For 20 point defects in crystals that contain arsenic, the change in volume per atom and maximum gap near the Fermi level were calculated with PBEsol, using VASP, and are collected in the following table.

```
crystal     crystal structure                                                                defect  change in volume (%)  max. gap near the Fermi level (eV)
Mg2AsCl                  P3m1  Si-doped, −1.2% biaxial strain in the (0001) plane, cell of 36 atoms                 0.691                                0.77
Al5InAs6                   Cm                                                                10% Zn                -0.437                                1.26
K2SnAs2S6                 P-3                                                              16.7% Cl                 6.227                                0.80
Al2InSbAs2               Imm2                                            Ga-doped, cell of 30 atoms                 0.004                                0.38
Al3In2As5                Imm2                                             S-doped, cell of 30 atoms                -0.044                                0.69
Al3Ga4As7                 R3m                                             P-doped, cell of 42 atoms                -0.574                                0.84
AlAs                     Imm2   Sn-doped, −1.5% biaxial strain in the (110) plane, cell of 32 atoms                 1.398                                0.93
AlInAsP                   R3m                                                              12.5% Sn                 0.514                                0.55
Al2InAs3                 P3m1    Sn-doped, −1% biaxial strain in the (0001) plane, cell of 24 atoms                 1.338                                0.26
Al3GaAs2P2                 Cm                                            Ge-doped, cell of 32 atoms                 0.102                                1.26
Al4InAs2P3               Imm2                                            Zn-doped, cell of 30 atoms                -0.283                                1.24
Al3AsP2                  P3m1                                            Ti-doped, cell of 24 atoms                 0.678                                0.83
Ga3As2P                  P3m1                                            Se-doped, cell of 36 atoms                 1.903                                0.40
BaZnAsF                P4/nmm                                                                 25% O                 2.227                                0.50
SrCd2As2                P-3m1                                            Li-doped, cell of 30 atoms                -0.813                                0.27
Al2BAsP2                I-4m2                                            Ge-doped, cell of 30 atoms                 3.347                                0.47
AlInAs2                    Cm                                            Mg-doped, cell of 24 atoms                -0.630                                0.61
AlGa4AsP4                 R3m                                            Zn-doped, cell of 30 atoms                -0.314                                1.10
MgSnAs2                 I-42d                                            Al-doped, cell of 32 atoms                -0.313                                0.28
Ga4As3P                   R3m                                                                25% Zn                -1.017                                0.32
```

The change in volume per atom is largest for K2SnAs2S6 with 16.7% Cl (6.227 %) and smallest for Ga4As3P with 25% Zn (-1.017 %). Within this table, the change in volume per atom gives no clear indication of the maximum gap near the Fermi level. For Zn-doped AlGa4AsP4 and Al-doped MgSnAs2, the change in volume per atom is nearly the same, -0.314 % against -0.313 %. Their maximum gaps near the Fermi level, however, are clearly different, 1.10 eV against 0.28 eV.